Calculated minimum direct gaps of crystals of space group C2/m

This table gives minimum direct gaps for 11 crystals of space group C2/m. The values are not measured. They were calculated with G0W0@r2SCAN, using VASP 6.6.1. The crystal structures were relaxed beforehand with a different method, r2SCAN. The column with the mean atomic mass was not calculated. It is obtained from the formula of each crystal.

```
crystal     mean atomic mass (u)  minimum direct gap (eV)
NaN3                          16                    8.306
LiN3                          12                    7.703
Ca3V2O8                       27                    5.999
Ga2O3                         37                    4.584
GaSbO4                        43                    3.929
Sc2AlInN4                     36                    3.068
Sc2GaInN4                     41                    2.980
In2O3                         56                    2.419
Sr2Sb2S3O2                    61                    2.056
Si4Ge                         37                    1.510
Si4Sn                         46                    1.001
```

In general, the mean atomic mass is lower where the minimum direct gap is larger, although there are exceptions. GaSbO4 and Si4Ge do not follow this tendency. GaSbO4 has the larger minimum direct gap (3.929 eV against 1.510 eV), but its mean atomic mass is higher (43 u against 37 u). Sr2Sb2S3O2 and Si4Sn break the tendency too. The minimum direct gap of Sr2Sb2S3O2 is larger, at 2.056 eV compared with 1.001 eV for Si4Sn, but its mean atomic mass is higher, at 61 u compared with 46 u. The mean minimum direct gap is 5.514 eV for the 4 crystals that contain nitrogen and 3.071 eV for the crystals that do not.